**Crystals of four elements, computed minimum direct gaps**

Calculations with PBE+D3(BJ) in Quantum ESPRESSO 7.5 were carried out for 8 crystals of four elements. The table gives the resulting minimum direct gaps. The structures used here are those obtained from a relaxation with LDA. The column for mean atomic mass requires no calculation of the kind described above. It is determined by the formula.

| crystal | minimum direct gap (eV) | mean atomic mass (u) |
|---|---|---|
| AlIn3As3P (R3m) | 0.438 | 78 |
| Ga2In4As3P3 (Cm) | 0.381 | 76 |
| AlIn2As2P (Cm) | 0.883 | 73 |
| GaIn2AsP2 (Imm2) | 0.715 | 73 |
| LiLa4AuO8 (Cmmm) | 1.555 | 63 |
| In2BAsP2 (Imm2) | 0.726 | 63 |
| LiLa4AgO8 (Cmmm) | 1.337 | 57 |
| LiLa4CuO8 (Cmmm) | 1.078 | 54 |

In most cases, a crystal with a larger minimum direct gap has a lower mean atomic mass. Comparing LiLa4AuO8 with LiLa4CuO8 gives a counterexample. The minimum direct gap is larger for LiLa4AuO8 (1.555 eV against 1.078 eV), while the mean atomic mass is higher (63 u against 54 u). In the series LiLa4CuO8 1.078 eV, LiLa4AgO8 1.337 eV, LiLa4AuO8 1.555 eV, only one element changes, moving down its group, and the minimum direct gap rises at each step. LiLa4AuO8 shows the largest minimum direct gap, 1.555 eV, whereas Ga2In4As3P3 shows the smallest, 0.381 eV.